Please find below the mean nearest-neighbour distance and density of states near the Fermi level of 11 films with (11-20) faces, which I calculated with WC in SIESTA.

```
crystal          crystal structure    film  mean nearest-neighbour distance (Å)  DOS within 0.2 eV of the Fermi level (states/eV per atom)
Si7C(11-20)                   P3m1   5.4 Å                               2.1793                                                        0.2
Bi(11-20)                     R-3m  13.7 Å                               3.0519                                                        0.3
Si3C(11-20)                    R3m   6.6 Å                               2.0009                                                        0.3
CuBi(11-20)              NiAs type   8.8 Å                               2.6369                                                        0.4
ZnSnTeC(11-20)                 R3m   5.7 Å                               2.1115                                                        0.4
MnBi(11-20)              NiAs type   6.3 Å                               2.8126                                                        0.5
Si2GeC(11-20)                 P3m1   5.1 Å                               2.0076                                                        0.5
LuScBiSb(11-20)                R3m   6.4 Å                               2.9121                                                        0.5
Al2NiAg(11-20)                R-3m   7.0 Å                               2.5044                                                        0.6
MgGeSb2(11-20)                P3m1   6.6 Å                               2.6815                                                        0.8
NiRu(11-20)                   R-3m   7.9 Å                               2.4658                                                        1.8
```

As far as this table shows, the mean nearest-neighbour distance gives no clear indication of the density of states near the Fermi level. Al2NiAg(11-20) and NiRu(11-20) have nearly the same mean nearest-neighbour distance (2.5044 Å and 2.4658 Å) but clearly different values of density of states near the Fermi level (0.6 states/eV per atom and 1.8 states/eV per atom).